### Formation energy and band gap of crystals of space group C2/m that contain oxygen

The formation energy and band gap of 8 crystals of space group C2/m that contain oxygen were calculated with PBEsol in GPAW 26.7.0 and are tabulated below. Mean atomic masses derive from the formulas, not from the calculations.

| crystal | formation energy (eV/atom) | band gap (eV) | mean atomic mass (u) |
|---|---|---|---|
| InBiOF5 | −2.03 | 0.000 | 54.3 |
| TiMoN2O2 | −1.57 | 1.500 | 34.0 |
| InSbOF5 | −2.11 | 0.605 | 43.4 |
| HfW3O8 | −2.22 | 0.000 | 71.5 |
| HfNb3O8 | −2.79 | 0.000 | 48.8 |
| Sr2HfRuO6 | −2.64 | 0.000 | 55.1 |
| InAsOF5 | −1.97 | 1.310 | 37.6 |
| V3RuO8 | −2.06 | 0.000 | 31.8 |

The highest formation energy, −1.57 eV/atom, belongs to TiMoN2O2, the lowest, −2.79 eV/atom, to HfNb3O8. In most cases the formation energy is higher where the band gap is larger. InSbOF5 departs from this: its band gap is larger than that of InBiOF5 (0.605 eV against 0.000 eV), yet its formation energy is lower (−2.11 eV/atom against −2.03 eV/atom). The 3 crystals that contain hafnium have a mean formation energy of −2.55 eV/atom, the others one of −1.95 eV/atom.